For 14 crystals of space group Pnma that contain manganese, volume per atom and maximum atomic spin moment were calculated with PBE using VASP and are tabulated below. Unlike the other columns, the mean atomic mass is taken from the formula.

<table>
<tr><th>crystal</th><th>volume per atom (Å³)</th><th>mean atomic mass (u)</th><th>max. spin moment of an atom (μB)</th></tr>
<tr><td>TaMnP</td><td>13.0</td><td>88.95</td><td>0.4</td></tr>
<tr><td>NbMnP</td><td>13.2</td><td>59.61</td><td>1.2</td></tr>
<tr><td>Mn2Al3Si2</td><td>13.5</td><td>35.28</td><td>1.6</td></tr>
<tr><td>HfMnSi</td><td>15.1</td><td>87.17</td><td>1.7</td></tr>
<tr><td>HfMnP</td><td>14.2</td><td>88.13</td><td>1.9</td></tr>
<tr><td>ZrMnP</td><td>14.6</td><td>59.05</td><td>2.0</td></tr>
<tr><td>Sc3MnGe3</td><td>18.3</td><td>58.24</td><td>2.6</td></tr>
<tr><td>ZrMnGe</td><td>16.7</td><td>72.93</td><td>2.8</td></tr>
<tr><td>NbMnAs5</td><td>18.4</td><td>74.64</td><td>2.8</td></tr>
<tr><td>MgMnGa2As2</td><td>18.4</td><td>61.42</td><td>2.9</td></tr>
<tr><td>RbMnSn4</td><td>32.7</td><td>102.54</td><td>3.1</td></tr>
<tr><td>MnPd3SiGe</td><td>14.7</td><td>79.15</td><td>3.5</td></tr>
<tr><td>Mn2In3Pb2</td><td>23.9</td><td>124.11</td><td>3.6</td></tr>
<tr><td>CaMgMn</td><td>25.4</td><td>39.77</td><td>3.8</td></tr>
</table>

A larger volume per atom tends to go with a larger maximum atomic spin moment, with some exceptions. Compared with MnPd3SiGe, NbMnAs5 has the larger volume per atom (18.4 Å³ against 14.7 Å³), yet its maximum atomic spin moment of 2.8 μB is smaller than the 3.5 μB of MnPd3SiGe. Although ZrMnP and MnPd3SiGe have almost equal volume per atom (14.6 Å³, 14.7 Å³), the maximum atomic spin moment is 2.0 μB for ZrMnP and 3.5 μB for MnPd3SiGe. CaMgMn has the largest maximum atomic spin moment (3.8 μB), TaMnP the smallest maximum atomic spin moment (0.4 μB).